Here we look at 14 crystals that contain arsenic. Their shear modulus, volume per atom, effective hole mass and effective electron mass, as listed below, are results of calculations with PBEsol, performed in VASP 6.6.1.

```
crystal                shear modulus (GPa)  volume per atom (Å³)  hole mass (mₑ)  electron mass (mₑ)
OsAsP (P2_12_12)                     141.1                  15.8            1.12               1.066
Na3AsSe4 (P-42_1c)                     8.6                  24.2            0.73               0.441
Al4As3P (I-42m)                       40.9                  22.3            0.26               0.301
Li4Mg4As3P (P-43m)                    38.8                  19.0            0.30               0.294
Ca3AsN (Pm-3m)                        55.5                  20.9            0.19               0.232
Al3InSb3As (R3m)                      27.9                  28.8            0.15               0.141
AlInAsP (Pmm2)                        34.9                  24.0            0.18               0.103
Al2GaAs3 (I-4m2)                      40.6                  22.9            0.18               0.094
Al3GaSbAs3 (R3m)                      36.8                  24.4            0.16               0.094
Al2InSb2As (Cm)                       28.2                  28.6            0.12               0.059
Al2InSb2As (Imm2)                     27.9                  28.8            0.12               0.056
ZnSiSbAs (I2_12_12_1)                 36.4                  24.2            0.09               0.044
LiIn3As2Se2 (P-4m2)                   19.2                  27.0            0.11               0.041
AlInAs2 (R3m)                         32.0                  25.5            0.09               0.038
```

Among these crystals, the shear modulus is highest for OsAsP and lowest for Na3AsSe4, with values of 141.1 GPa and 8.6 GPa respectively. The table suggests an inverse connection between volume per atom and shear modulus. Crystals with a larger volume per atom usually show a lower shear modulus.

The tendency does not hold for every pair. Compare Al2InSb2As (Cm) and Na3AsSe4: Al2InSb2As (Cm) has the larger volume per atom (28.6 Å³ against 24.2 Å³), while its shear modulus is higher (28.2 GPa against 8.6 GPa). A further exception concerns Al4As3P and Li4Mg4As3P: Al4As3P has the larger volume per atom (22.3 Å³ against 19.0 Å³), yet its shear modulus is higher than that of Li4Mg4As3P (40.9 GPa against 38.8 GPa).